**C-axis phonon-limited resistivity at 300 K and Debye temperature for a set of crystals that contain yttrium**

The table below lists 11 crystals that contain yttrium with their c-axis phonon-limited resistivity at 300 K and Debye temperature, all calculated with PBEsol in the unnamed plane-wave code.

```
crystal  structure  c-axis phonon-limited resistivity at 300 K (μΩ cm)  elastic Debye temperature (K)
Y2C           R-3m                                              104.90                          284.6
Y3Mg2Sn      P-3m1                                               37.44                          276.9
YZrN2         R-3m                                               11.36                          681.1
Y3Mg2In      P-3m1                                               59.14                          283.0
YB2         P6/mmm                                               14.92                          799.7
YAg2B2C     I4/mmm                                               20.86                          389.9
Y6O          P-31m                                               46.44                          279.2
Y3Mg2Zn      P-3m1                                               94.04                          277.4
Y3Zn2Cu     P4/mmm                                               80.56                          286.6
YHfN2         R-3m                                               10.02                          581.4
Y3Zn2Au     P4/mmm                                               82.59                          260.3
```

Crystals with a higher c-axis phonon-limited resistivity at 300 K tend to have a lower Debye temperature, though not in every case. The trend does not hold for Y2C and Y3Mg2Sn. The c-axis phonon-limited resistivity at 300 K is 104.90 μΩ cm for Y2C and 37.44 μΩ cm for Y3Mg2Sn, while the Debye temperature is 284.6 K for Y2C, which is higher than the 276.9 K of Y3Mg2Sn. The highest c-axis phonon-limited resistivity at 300 K in the table belongs to Y2C (104.90 μΩ cm), and the lowest to YHfN2 (10.02 μΩ cm).